Crystals that contain hafnium: bulk modulus, longitudinal speed of sound and Debye temperature

Calculations with PET-OMat-S in UPET supply the bulk modulus, longitudinal speed of sound and Debye temperature of 14 crystals that contain hafnium, and these values make up the table below.

| crystal | structure | bulk modulus (GPa) | longitudinal speed of sound (km/s) | elastic Debye temperature (K) |
|---|---|---|---|---|
| Hf2Pd | I4/mmm | 130.4 | 3.79 | 225 |
| HfNbW2Si4 | Pmm2 | 170.8 | 5.09 | 330 |
| HfCrN2 | P3m1 | 130.9 | 4.81 | 340 |
| HfVW2Si4 | Pmm2 | 176.1 | 5.21 | 346 |
| Hf5SnN6 | C2/m | 211.8 | 5.21 | 391 |
| ZrHfN | Pm | 182.3 | 5.67 | 424 |
| Hf3TaSi8 | C222 | 146.1 | 5.82 | 457 |
| Hf3Ti3N4 | R32 | 209.5 | 6.14 | 491 |
| HfWN2 | P-3m1 | 309.4 | 6.12 | 522 |
| ZrHfNbN3 | I4mm | 260.9 | 6.67 | 528 |
| HfMoN2 | Imm2 | 282.0 | 6.56 | 548 |
| HfNbWC3 | P3m1 | 286.1 | 6.62 | 564 |
| ZrHfC2 | P4/mmm | 228.8 | 6.82 | 579 |
| ZrHfNb2N4 | Pmc2_1 | 279.7 | 7.12 | 582 |

A general tendency may be observed here: the higher the Debye temperature, the higher, as a rule, the longitudinal speed of sound. One exception is HfCrN2. Its Debye temperature of 340 K exceeds the 330 K of HfNbW2Si4, while its longitudinal speed of sound, at 4.81 km/s, is lower than that of HfNbW2Si4, at 5.09 km/s. Grouping the table, we obtain a mean longitudinal speed of sound of 6.57 km/s for the 4 crystals that contain zirconium and of 5.54 km/s for all others. The longitudinal speed of sound ranges from 3.79 km/s for Hf2Pd to 7.12 km/s for ZrHfNb2N4.